### Calculated maximum zone-centre phonon frequency without LO shift, minimum optical phonon frequency, volume per atom and formation energy for crystals of space group Ima2

The table lists the maximum zone-centre phonon frequency without LO shift, minimum optical phonon frequency, volume per atom and formation energy of 10 crystals of space group Ima2, calculated with MACE-MPA-0 in MACE.

| crystal | max. phonon at Γ, no LO shift (cm⁻¹) | min. optical phonon at Γ (cm⁻¹) | volume per atom (Å³) | formation energy (eV/atom) |
|---|---|---|---|---|
| TiCoMo | 253.98 | 91.2 | 14.110 | −0.1803 |
| TaNbSi | 354.70 | 88.9 | 16.230 | −0.5929 |
| ZrWSi | 266.62 | 75.8 | 16.494 | −0.4318 |
| Hf2TeS3 | 307.66 | 45.1 | 25.375 | −1.3802 |
| GaInTeSe | 237.62 | −38.8 | 29.520 | −0.4127 |
| Ca2In2O5 | 612.24 | −40.1 | 14.710 | −2.2735 |
| TiSiO4 | 1072.02 | −82.1 | 23.114 | −3.0320 |
| Na3AlSeC | 622.79 | −82.8 | 20.374 | −0.1569 |
| MgSnSb2 | 217.25 | −94.0 | 27.810 | −0.0450 |
| SnSiO4 | 1046.57 | −124.1 | 23.986 | −2.1638 |

On the whole, the maximum zone-centre phonon frequency without LO shift is lower where the formation energy is higher. Against this tendency, Na3AlSeC has a higher formation energy than ZrWSi (−0.1569 eV/atom against −0.4318 eV/atom) and still a higher maximum zone-centre phonon frequency without LO shift (622.79 cm⁻¹ against 266.62 cm⁻¹).

For the 3 crystals that contain oxygen, the formation energy averages −2.4898 eV/atom. The other crystals average −0.4571 eV/atom. Looking at the formation energy column, the highest value belongs to MgSnSb2 (−0.0450 eV/atom) and the lowest to TiSiO4 (−3.0320 eV/atom). Imaginary phonon frequencies appear in this table with a minus sign. Any such value indicates that the structure, as given, is not stable.